Below are band gap and mean nearest-neighbour distance of 13 crystals of 5 elements, calculated with rVV10 using VASP. Mean atomic masses come straight from the formulas, not from the calculations.

| crystal | mean atomic mass (u) | band gap (eV) | mean nearest-neighbour distance (Å) |
|---|---|---|---|
| Au2Bi2PNCl2 (R3m) | 116 | 0.000 | 2.5109 |
| Nb2WMoSe6S2 (Pm) | 84 | 0.000 | 2.5442 |
| Nb2WMoSe6S2 (Pmm2) | 84 | 0.000 | 2.5440 |
| TiSn2TeSeS4 (Cm) | 69 | 0.000 | 2.5741 |
| ScAlGaInO6 (R3) | 35 | 2.712 | 1.9763 |
| H2C6S2I2O (P-1) | 31 | 0.000 | 1.4396 |
| As2H2C9S2Cl2 (P-1) | 23 | 0.770 | 1.4678 |
| PTeH2C8F3 (P-1) | 21 | 1.007 | 1.3802 |
| H2C5S2BrN2 (P2_1/c) | 20 | 1.157 | 1.3597 |
| Na2C2SN2O (Pm) | 18 | 3.483 | 1.5485 |
| H3C8NOF2 (P2_1/c) | 11 | 0.908 | 1.2366 |
| H9C12S2NO (P2_1/c) | 10 | 2.435 | 1.2131 |
| H10C14SNO (P2_1/c) | 9 | 1.119 | 1.1821 |

On the whole, band gap runs against mean atomic mass: where the mean atomic mass is higher, the band gap tends to be smaller. Compare ScAlGaInO6 with H3C8NOF2. ScAlGaInO6 has the higher mean atomic mass, 35 u against 11 u, and still its band gap of 2.712 eV is larger than the 0.908 eV of H3C8NOF2. Split by whether they contain selenium, the crystals differ in mean band gap: 0.000 eV for those 3, 1.359 eV for the others.